Calculated formation energy and density for crystals that contain indium

This table collects 11 crystals that contain indium. Their formation energy and density were calculated with SIESTA 5.4.2 at the PBEsol level.

```
crystal     structure  formation energy (eV/atom)  density (g/cm³)
NaInO2           P4mm                       −1.25             4.92
In2Ni2SnSb      P-4m2                       −0.10             8.20
TiInF4          P-43m                       −2.61             3.04
InNiCu       P6_3/mmc                        0.05             9.30
ZrIn             Pnma                       −0.23             7.53
In4Au            Ccce                       −0.11             8.87
In7CuAu4        P-43m                       −0.10            10.07
InCuO            C2/c                       −0.42             6.02
NbInS4            I-4                       −0.65             3.55
La3InC          Pm-3m                       −0.32             6.46
Y2Mg3In3        P-6m2                       −0.04             4.66
```

On the whole, formation energy and density rise together here: a higher formation energy usually comes with a higher density. An example that goes the other way: the formation energy of Y2Mg3In3 (−0.04 eV/atom) is higher than that of ZrIn (−0.23 eV/atom), and still Y2Mg3In3 has a lower density, 4.66 g/cm³ compared with 7.53 g/cm³.